I ran HSE06 calculations in the unnamed plane-wave code for 11 films that contain selenium, and the table collects the resulting electron affinity, ionisation energy and band gap. All structures were first relaxed with PBEsol, and the calculations start from those.

| crystal | crystal structure | film | electron affinity (eV) | ionisation energy (eV) | band gap (eV) |
|---|---|---|---|---|---|
| Zr2Ge4SeO11(10-11) | – | 12 Å, Se at the surface | 3.31 | 6.818 | 3.511 |
| NaAuSe(11-20) | P6_3/mmc | 8.8 Å | 2.85 | 5.819 | 2.970 |
| ZnHgSeS(11-20) | P3m1 | 4.0 Å | 3.48 | 6.415 | 2.935 |
| CdPbSeS(11-20) | R3m | 4.2 Å | 3.14 | 5.649 | 2.509 |
| ZnHgTeSe(11-20) | R3m | 4.3 Å | 3.44 | 5.850 | 2.412 |
| Zn4HgTe2Se3(11-20) | R3m | 8.3 Å | 3.54 | 5.768 | 2.225 |
| Cu4SeO(110) | P-43m | 13.2 Å | 4.45 | 5.870 | 1.419 |
| Cs2NbCuSe4(100) | Fddd | 5.7 Å | 3.14 | 4.363 | 1.226 |
| Ga2HgSe2(010) | C2/m | 7.5 Å | 3.67 | 4.676 | 1.011 |
| La5Bi5Se2O18(001) | – | 10 Å, Se at the surface | 5.34 | 6.285 | 0.942 |
| Sn2Pb3Te4Se(100) | I4mm | 8.9 Å | 3.91 | 4.737 | 0.822 |

Zr2Ge4SeO11(10-11) has the largest band gap here (3.511 eV), while Sn2Pb3Te4Se(100) sits at the other end with 0.822 eV. As a rule of thumb, the band gap and the electron affinity pull in opposite directions here: where the band gap is larger, the electron affinity tends to be smaller. The tendency does not hold for ZnHgSeS(11-20) compared with Cs2NbCuSe4(100). Although the band gap of ZnHgSeS(11-20) is larger (2.935 eV against 1.226 eV), its electron affinity, 3.48 eV, is larger than the 3.14 eV of Cs2NbCuSe4(100).